Values of density, volume per atom and formation energy in crystals that contain gallium

Below are calculated density, volume per atom and formation energy for 16 crystals that contain gallium. The values come from SCAN calculations run in VASP.

```
crystal,density (g/cm³),volume per atom (Å³),formation energy (eV/atom)
LuGaO3 (R3m),7.728,12.578,-2.5360
ZnGa4CdO8 (F-43m),6.362,10.901,-1.9385
Y2Sc5GaN8 (C222),5.027,12.065,-1.8171
ScAlGaN3 (I4mm),5.193,9.790,-1.2076
GaAl3N4 (R-3m),5.060,8.479,-1.1842
ScGaN2 (R-3m),5.710,10.374,-1.1580
AlGaInP3 (Imm2),3.839,21.947,-0.4949
Ga4As3P (P-43m),5.035,22.041,-0.3925
GaIn3As4 (P-43m),5.544,26.727,-0.3219
Ga4SbAs3 (P-43m),5.348,24.274,-0.2914
GaInN2 (P3m1),6.568,13.435,-0.2824
GaIn2SbAs2 (Imm2),5.582,28.310,-0.2721
ScGaSb2 (P3m1),4.592,32.380,-0.2619
Ga2SbAs (Pmn2_1),5.450,25.602,-0.2435
Ga3Sb2P (Imm2),5.239,25.549,-0.2157
AlGaInSb3 (P3m1),5.170,30.877,-0.1633
```

Crystals with a higher formation energy tend to have a larger volume per atom as well. GaAl3N4 and LuGaO3 do not follow this: GaAl3N4 has the higher formation energy (-1.1842 eV/atom against -2.5360 eV/atom), but its volume per atom is smaller (8.479 Å³ against 12.578 Å³). Ga3Sb2P and GaIn2SbAs2 also depart from the trend. The formation energy of Ga3Sb2P is higher, -0.2157 eV/atom compared with -0.2721 eV/atom, but its volume per atom of 25.549 Å³ is smaller than the 28.310 Å³ of GaIn2SbAs2. The formation energy ranges from -2.5360 eV/atom for LuGaO3 to -0.1633 eV/atom for AlGaInSb3. Of the entries, 6 contain antimony. Their mean formation energy is -0.2413 eV/atom, compared with -1.1333 eV/atom for the remainder.